Distance to the site's neighbours and change in volume per atom of point defects in crystals that contain phosphorus

For 8 point defects in crystals that contain phosphorus, the distance to the site's neighbours and change in volume per atom were calculated with MACE-MPA-0 using MACE 0.3.16. The values are given below.

```
crystal     crystal structure                      defect  mean distance to neighbours (Å)  change in volume (%)
Mg2Si2AsP3                 C2                     4.17% S                           2.4678                 -0.22
Al2GaIn2P5                R3m  Si-doped, cell of 40 atoms                           2.2982                 -1.81
GaIn3P4                  Amm2                    6.25% Se                           2.7307                  0.77
AlGa2P3                  C222  Si-doped, cell of 24 atoms                           2.3011                 -1.12
AlInP2                    R3m  Ge-doped, cell of 28 atoms                           2.5371                  0.79
In2AsP                  P-4m2                      25% Sn                           2.7543                  2.69
In4AsP3                 I-42m  Ge-doped, cell of 32 atoms                           2.6147                  0.71
Sc8P3I3                  C2/m  Te-doped, cell of 28 atoms                           2.8701                  0.35
```

The smallest change in volume per atom is obtained for Si-doped Al2GaIn2P5 (-1.81 %) and the largest change in volume per atom for In2AsP with 25% Sn (2.69 %). Distance to the site's neighbours and change in volume per atom follow each other loosely: the crystals with a larger distance to the site's neighbours are mostly those with a larger change in volume per atom. A counterexample is given by Te-doped Sc8P3I3 and Ge-doped AlInP2. Although Te-doped Sc8P3I3 has the larger distance to the site's neighbours (2.8701 Å against 2.5371 Å), a smaller change in volume per atom is obtained for it (0.35 % against 0.79 %). When only the 3 crystals that contain gallium are considered, the mean change in volume per atom is -0.72 %. The rest average 0.86 %.